Comparing effective hole mass, maximum zone-centre phonon frequency without LO shift and lattice parameter a across crystals of space group P3m1 that contain tellurium

The table gives calculated effective hole mass, maximum zone-centre phonon frequency without LO shift and lattice parameter a for 8 crystals of space group P3m1 that contain tellurium. The calculations were done in SIESTA at the LDA level.

| crystal | hole mass (mₑ) | max. phonon at Γ, no LO shift (cm⁻¹) | a (Å) |
|---|---|---|---|
| ZnCdTe2 | 0.2 | 187 | 4.401 |
| MgCdTe2 | 0.3 | 264 | 4.551 |
| MgCdHgTe3 | 0.1 | 266 | 4.562 |
| MgZnTe2 | 0.3 | 273 | 4.392 |
| Mg2Cd2TeSe3 | 0.4 | 317 | 4.325 |
| Zn4TeSe2S | 0.3 | 334 | 3.997 |
| Ga4TeSeS2 | 0.2 | 339 | 3.739 |
| Zn3TeS2 | 0.2 | 361 | 3.909 |

Zn3TeS2 comes out with the highest maximum zone-centre phonon frequency without LO shift in the table, 361 cm⁻¹, while ZnCdTe2 has the lowest, 187 cm⁻¹. When we compare the lattice parameter a with the maximum zone-centre phonon frequency without LO shift, we see that a larger lattice parameter a usually comes with a lower maximum zone-centre phonon frequency without LO shift. MgCdHgTe3 and ZnCdTe2 depart from this pattern. The lattice parameter a is larger for MgCdHgTe3 (4.562 Å) than for ZnCdTe2 (4.401 Å), yet the maximum zone-centre phonon frequency without LO shift of MgCdHgTe3, at 266 cm⁻¹, is higher than the 187 cm⁻¹ found for ZnCdTe2. The 3 crystals that contain sulfur have a mean maximum zone-centre phonon frequency without LO shift of 345 cm⁻¹, compared with 261 cm⁻¹ for the others.